## Table of ionisation energy, minimum direct gap, electron affinity and surface energy for films with (010) faces

We consider 9 films with (010) faces. For each of them, ionisation energy, minimum direct gap, electron affinity and surface energy were calculated with r2SCAN, using GPAW.

```
crystal,crystal structure,film,ionisation energy (eV),minimum direct gap (eV),electron affinity (eV),surface energy (J/m²)
ZnBeHgTe3(010),Cm,6.4 Å,5.447,1.91,3.6,0.3
Na3BiO4(010),P2/c,13.4 Å,4.986,1.54,3.4,0.7
TlBS3(010),P2_1/c,5.9 Å,4.947,2.77,2.5,0.1
Al3Sb2As(010),Imm2,6.4 Å,5.400,0.56,5.0,0.7
BaSe2(010),C2/c,4.8 Å,5.452,1.67,3.8,0.4
Al4GaSb5(010),Imm2,10.9 Å,5.005,1.49,4.2,0.7
Al2AsN(010),Cm,3.6 Å,5.783,2.78,3.0,0.4
ZnCdSeS(010),Pmc2_1,21.1 Å,5.864,1.73,4.1,0.4
Zn2SiO4(010),Pbam,9.4 Å,5.770,2.63,3.1,1.1
```

For Al2AsN(010) the minimum direct gap is 2.78 eV, the largest value in the table. For Al3Sb2As(010) it is 0.56 eV, the smallest value. A tendency appears when we sort by the electron affinity. As the electron affinity becomes larger, the minimum direct gap mostly becomes smaller. An example against the trend is ZnCdSeS(010) compared with Na3BiO4(010). With 4.1 eV against 3.4 eV, ZnCdSeS(010) has the larger electron affinity. Its minimum direct gap, however, is larger: 1.73 eV against 1.54 eV.